Formation energy and density in a set of crystals that contain nitrogen

This table gives calculated values of the formation energy and density for 13 crystals that contain nitrogen, with every calculation done in UPET at the PET-OMAD-S level.

| crystal | formation energy (eV/atom) | density (g/cm³) |
|---|---|---|
| Hf2CN (Pmmn) | −1.55 | 13.458 |
| ZrHfN2 (P3m1) | −1.92 | 10.714 |
| TaNb3N4 (P-6m2) | −1.36 | 10.036 |
| Nb7MoN8 (Pmmm) | −1.06 | 8.542 |
| ZrTiVN3 (P-3m1) | −1.65 | 6.547 |
| ZrTiN2 (C2/m) | −1.91 | 6.534 |
| Ga2In2AsN3 (Pm) | −0.15 | 6.359 |
| Sc3In2N5 (R-3m) | −1.18 | 6.165 |
| Ga4AsN3 (Pmm2) | −0.34 | 6.058 |
| Al2Ga3InN6 (P-4m2) | −0.77 | 5.467 |
| ScAl2InN4 (P4mm) | −1.04 | 5.451 |
| AlGa3AsN3 (Pm) | −0.46 | 5.429 |
| InB2PN2 (P3m1) | −0.01 | 4.928 |

- The density and the formation energy appear to be inversely linked, since a higher density generally comes with a lower formation energy in this set.
- Not all crystals fit this pattern, as the case of Ga2In2AsN3 and ScAl2InN4 shows: the density of Ga2In2AsN3 is higher (6.359 g/cm³ against 5.451 g/cm³), while its formation energy is higher (−0.15 eV/atom against −1.04 eV/atom).
- A useful comparison is between Sc3In2N5 and Ga4AsN3: their density is very similar at 6.165 g/cm³ and 6.058 g/cm³, while their formation energy is clearly different at −1.18 eV/atom and −0.34 eV/atom.
- The mean density of the other crystals is 8.415 g/cm³, while the 5 that contain indium reach a mean of 5.674 g/cm³.
- The density ranges from 4.928 g/cm³ for InB2PN2, which has the lowest density, up to 13.458 g/cm³ for Hf2CN, which has the highest density.